Below, layer spacing and band gap for 8 sheets that contain chlorine. All of it was calculated in VASP at the rev-vdW-DF2 level.

| crystal | form | layer spacing (Å) | band gap (eV) |
|---|---|---|---|
| YCl | 3 layers | 9.34 | 0.0 |
| BaSnPCl | 4 layers | 7.91 | 0.0 |
| AlFeCl2O2 | 2 layers | 7.84 | 0.0 |
| AgPb4ClO4 | 2 layers | 6.29 | 2.5 |
| Cd3Br4Cl2 | 2 layers | 6.24 | 3.0 |
| Tl2ICl | 2 layers | 6.21 | 1.6 |
| ZnCl2 | 3 layers | 5.83 | 4.2 |
| FeCl3 | 2 layers | 5.80 | 0.2 |

Crystals with a larger layer spacing tend to have a smaller band gap, though not in every case. Compare Cd3Br4Cl2 and FeCl3. The layer spacing of Cd3Br4Cl2 is larger (6.24 Å against 5.80 Å), but its band gap is larger (3.0 eV against 0.2 eV).